Densities of states near the Fermi level across crystals that contain carbon, as calculated

For 8 crystals that contain carbon, the densities of states near the Fermi level were calculated with LDA in Elk, and the table gathers the results. The atomic positions and cell shapes were taken from PBEsol relaxations done beforehand. The mean atomic mass is not a calculated result. It follows directly from the chemical formula.

| crystal | structure | DOS within 0.2 eV of the Fermi level (states/eV per atom) | mean atomic mass (u) |
|---|---|---|---|
| HfC | rock salt | 0.15 | 95 |
| WC | WC type | 0.15 | 98 |
| Hf2CS | P6_3/mmc | 0.16 | 100 |
| Ti2CS | P6_3/mmc | 0.24 | 35 |
| Sc3AlC | Pm-3m | 0.26 | 35 |
| HfNbC2 | P4/mmm | 0.30 | 74 |
| Ti2CN | P-6m2 | 0.35 | 30 |
| Sc3SnC | Pm-3m | 0.49 | 53 |

Crystals with a higher density of states near the Fermi level tend to have a lower mean atomic mass. One pair that goes against it is HfNbC2 and Ti2CS. Although HfNbC2 has the higher density of states near the Fermi level, 0.30 states/eV per atom compared with 0.24 states/eV per atom, its mean atomic mass of 74 u is higher than the 35 u of Ti2CS.